Effective hole mass, band gap, effective electron mass and density for a set of crystals that contain oxygen

The table below gives the effective hole mass, band gap, effective electron mass and density of 6 crystals that contain oxygen. All values were calculated with N12 in VASP.

<table>
<tr><th>crystal</th><th>hole mass (mₑ)</th><th>band gap (eV)</th><th>electron mass (mₑ)</th><th>density (g/cm³)</th></tr>
<tr><td>KTlO (C2/m)</td><td>1.7</td><td>1.214</td><td>0.411</td><td>6.04</td></tr>
<tr><td>LuAuO2 (P6_3/mmc)</td><td>0.8</td><td>2.552</td><td>0.640</td><td>10.80</td></tr>
<tr><td>Rb2KTaNb2O9 (P3m1)</td><td>1.8</td><td>2.585</td><td>0.887</td><td>6.09</td></tr>
<tr><td>MgTiO3 (R3c)</td><td>2.1</td><td>3.398</td><td>2.072</td><td>4.00</td></tr>
<tr><td>CaSiO3 (cubic perovskite)</td><td>0.9</td><td>4.481</td><td>0.422</td><td>4.33</td></tr>
<tr><td>MgSiO3 (R3c)</td><td>1.8</td><td>6.024</td><td>0.493</td><td>4.08</td></tr>
</table>

On the whole, a larger effective hole mass goes together with a lower density in this table. The tendency does not hold for Rb2KTaNb2O9 and CaSiO3. With 1.8 mₑ against 0.9 mₑ, Rb2KTaNb2O9 has the larger effective hole mass, but with 6.09 g/cm³ against 4.33 g/cm³, its density is higher. The highest density in the table belongs to LuAuO2, at 10.80 g/cm³. The lowest belongs to MgTiO3, at 4.00 g/cm³.